## Point defects in crystals that contain hydrogen: maximum gap near the Fermi level and maximum atomic spin moment

Calculated maximum gap near the Fermi level and maximum atomic spin moment for 17 point defects in crystals that contain hydrogen follow. Method: PBEsol, program: VASP.

\begin{tabular}{lrrrr}
\hline
crystal & crystal structure & defect & max. gap near the Fermi level (eV) & max. spin moment of an atom (μB) \\
\hline
Li4PH & I4\_1/a & C-doped, cell of 24 atoms & 0.497 & 0.31 \\
CdH2O2 & Cm & Cu-doped, cell of 30 atoms & 0.820 & 0.60 \\
Li2H2SeO5 & P2\_1 & 5\% N & 2.409 & 0.55 \\
NaLi3H8N4 & I-4 & Li vacancy (4-fold site), cell of 31 atoms & 2.510 & 0.11 \\
SrHBr & P4/nmm & H vacancy, cell of 23 atoms & 2.488 & 0.05 \\
Si3H & – & H vacancy, sheet, cell of 31 atoms & 0.276 & 0.22 \\
LiAlH4 & Cmm2 & H vacancy (site 1 of 2), +0.75\% biaxial strain in the (110) plane, cell of 47 atoms & 3.046 & 0.10 \\
RbMgHBr2 & Pmmm & Br vacancy, cell of 29 atoms & 2.693 & 0.03 \\
Mg2OsH6 & Fm-3m & Li-doped, cell of 72 atoms & 3.166 & 0.16 \\
NaHO & P2\_1/m & 25\% F, +0.75\% biaxial strain in the (010) plane & 2.441 & 0.25 \\
LiH2N & I-4 & Li vacancy (4-fold site), cell of 31 atoms & 3.101 & 0.14 \\
NaH & rock salt & H vacancy, cell of 31 atoms & 1.961 & 0.02 \\
CsRbH2 & P4/mmm & Cs interstitial, cell of 33 atoms & 2.369 & 0.06 \\
MgAl2H8 & – & Cd-doped, sheet, cell of 44 atoms & 2.636 & 0.29 \\
Mg3H3N & Pm-3m & H vacancy, cell of 55 atoms & 1.673 & 0.02 \\
RbMgH3 & cubic perovskite & H vacancy, cell of 39 atoms & 1.699 & 0.03 \\
LuH3O3 & P6\_3 & Zr-doped, cell of 28 atoms & 2.594 & 0.04 \\
\hline
\end{tabular}

Within these crystals, maximum atomic spin moment says little about maximum gap near the Fermi level.